Outward shift of the neighbours and maximum shift of a host atom computed for tin vacancies

For 11 tin vacancies, the outward shift of the neighbours and maximum shift of a host atom were calculated at the GFN1-xTB level using tblite. The results are collected in the following table.

| crystal | crystal structure | defect | mean outward shift of neighbours (Å) | max. shift of a host atom (Å) |
|---|---|---|---|---|
| SiSn | P3m1 | Sn vacancy (next to 4 Sn), cell of 23 atoms | -0.772 | 0.887 |
| Si2Sn3 | Cm | Sn vacancy (site 3 of 6), cell of 29 atoms | -0.652 | 1.869 |
| Si7Sn | Pm | Sn vacancy, −1% biaxial strain in the (001) plane, cell of 31 atoms | -0.592 | 0.700 |
| Si2GeSn | P-4m2 | Sn vacancy, cell of 31 atoms | -0.477 | 0.658 |
| Ge3Sn | P3m1 | Sn vacancy, cell of 35 atoms | -0.350 | 0.398 |
| Si5Ge7Sn2 | Imm2 | Sn vacancy, cell of 27 atoms | -0.350 | 0.440 |
| SiGe2Sn | Pm | Sn vacancy (site 1 of 3), cell of 23 atoms | -0.333 | 0.598 |
| Si2Ge3Sn | Imm2 | Sn vacancy, cell of 29 atoms | -0.287 | 0.410 |
| Si3Ge4Sn | P-43m | Sn vacancy, cell of 31 atoms | -0.221 | 0.221 |
| GeSn | P3m1 | Sn vacancy (site 1 of 3), cell of 23 atoms | -0.184 | 0.378 |
| Ge5Sn | P2/m | Sn vacancy, cell of 23 atoms | -0.123 | 0.231 |

At one end of the maximum shift of a host atom range stands the Sn vacancy in Si2Sn3 with 1.869 Å. At the other end stands the Sn vacancy in Si3Ge4Sn with 0.221 Å. A larger outward shift of the neighbours mostly goes with a smaller maximum shift of a host atom in this table. An exception: the Sn vacancy in SiGe2Sn has a larger outward shift of the neighbours than the Sn vacancy in Ge3Sn (-0.333 Å and -0.350 Å), but the maximum shift of a host atom of the Sn vacancy in SiGe2Sn, 0.598 Å, is larger than that of the Sn vacancy in Ge3Sn, 0.398 Å. Averaged over the 8 crystals that contain germanium, the maximum shift of a host atom is 0.417 Å, compared with 1.152 Å for the remaining crystals.